This table gives the work function and energy above the bulk of 6 sheets that contain tin. All values were calculated with rev-vdW-DF2 using VASP 6.6.1.

| crystal | form | work function (eV) | energy above the bulk (J/m²) |
|---|---|---|---|
| ReSnS4 | single layer | 3.567 | 0.861 |
| TaSnSeS3 | 2 layers | 5.589 | 0.328 |
| HfSnSe4 | 3 layers | 6.035 | 0.318 |
| Sn3S2 | single layer | 4.564 | 0.352 |
| TiSnSe3S | single layer | 5.897 | 0.303 |
| VSnSe4 | 2 layers | 5.644 | 0.354 |

The work function and the energy above the bulk mostly move in opposite directions in this table: a larger work function usually goes with a lower energy above the bulk. The tendency does not hold for HfSnSe4 and TiSnSe3S. The work function of HfSnSe4 is larger (6.035 eV, against 5.897 eV for TiSnSe3S). Its energy above the bulk is higher (0.318 J/m², against 0.303 J/m²). The energy above the bulk ranges from 0.303 J/m² for TiSnSe3S to 0.861 J/m² for ReSnS4.